This table covers 13 crystals of space group Pm that contain fluorine. For each of them it gives the formation energy and lattice parameter a. The values come from PET-MAD-S 1.6 calculations run in UPET 0.3.1.

| crystal | formation energy (eV/atom) | a (Å) |
|---|---|---|
| LaLuY2N3F3 | −2.76 | 6.079 |
| MgPd3N3F3 | −0.49 | 6.194 |
| Lu2Y2N3F3 | −2.79 | 5.831 |
| MgPt3N3F3 | −0.56 | 6.301 |
| Ca4Cl5F3 | −3.24 | 6.896 |
| Na8Tl2Br2Cl7F | −1.94 | 6.980 |
| LuSbPNF2 | −1.75 | 7.004 |
| Mo2Sn2N5F5 | −1.04 | 6.822 |
| Mg4ClF7 | −3.51 | 5.400 |
| Ba4ClF7 | −3.98 | 6.912 |
| Na8Tl2Br2ClF7 | −2.37 | 6.156 |
| La2Y2N3F3 | −2.75 | 6.392 |
| Na8Tl2Br2Cl3F5 | −2.21 | 6.468 |

The largest lattice parameter a in the table belongs to LuSbPNF2, with 7.004 Å. The smallest belongs to Mg4ClF7, with 5.400 Å. Sorting the crystals by formation energy does not put them in any clear order of lattice parameter a. The 3 crystals that contain magnesium have a mean lattice parameter a of 5.965 Å. The others have a mean of 6.554 Å.